We calculate density and volume per atom for 12 crystals that contain ruthenium with PET-OMat-S, using UPET, and list them below.

| crystal | density (g/cm³) | volume per atom (Å³) |
|---|---|---|
| VIr2RuO8 (Cmm2) | 8.5 | 10.8 |
| La2AlRuO6 (P4/mmm) | 7.0 | 11.8 |
| Al3CoCuRu (Amm2) | 6.6 | 12.8 |
| Ru5Si3 (Pbam) | 9.3 | 13.1 |
| Al3CoPtRu (P4mm) | 9.1 | 13.3 |
| IrRu4 (P-3m1) | 14.2 | 13.9 |
| RuOs (P-3m1) | 17.2 | 14.1 |
| IrRu4W (Amm2) | 15.2 | 14.3 |
| RuRe (R-3m) | 16.5 | 14.5 |
| RuAsP (Pmn2_1) | 7.2 | 15.9 |
| Cr3RuAs4 (P2/m) | 7.1 | 16.2 |
| La2AlRu3 (R-3m) | 8.7 | 19.3 |

In this set, densities do not follow volumes per atom in any clear way. The mean atomic mass in u, divided by the volume per atom in Å³, gives the density once multiplied by 1.6605. The result is in g/cm³.